I calculated the mean nearest-neighbour distance and formation energy of 15 crystals that contain iodine with PET-OMat-S. The program used was UPET 0.3.1. The results are collected in the table.

```
crystal             mean nearest-neighbour distance (Å)  formation energy (eV/atom)
Cu2IN (C2)                                        2.052                       0.327
Cd4P6ICl (C2)                                     2.452                      -0.331
Na2CaIN (P4/mmm)                                  2.629                      -0.652
Mg2AsI (R3m)                                      2.633                      -0.646
Cd2Cu3AgI8 (C2)                                   2.683                      -0.475
BaNa2IN (P4/mmm)                                  2.767                      -0.584
MnTl2CoI6 (P-3m1)                                 2.968                      -0.485
Cs2SnPbICl5 (Pmmm)                                3.065                      -1.541
CsRbI8 (Pc)                                       3.106                      -0.825
Cs2MnPtI6 (P-3m1)                                 3.111                      -0.858
Cs2CdSnI6 (P4/m)                                  3.246                      -1.080
Rb2LiSbI6 (Fm-3m)                                 3.249                      -1.077
CsPbI3 (Pnma)                                     3.367                      -1.177
Ba2SbI (P3m1)                                     3.476                      -1.401
K3I2Br (P-3m1)                                    3.489                      -1.684
```

The columns for mean nearest-neighbour distance and formation energy show a trend. The formation energy mostly decreases as the mean nearest-neighbour distance increases. Comparing Rb2LiSbI6 and Cs2SnPbICl5 shows an exception. The mean nearest-neighbour distance is larger for Rb2LiSbI6 (3.249 Å) than for Cs2SnPbICl5 (3.065 Å). The formation energy, however, is higher for Rb2LiSbI6 (-1.077 eV/atom) than for Cs2SnPbICl5 (-1.541 eV/atom).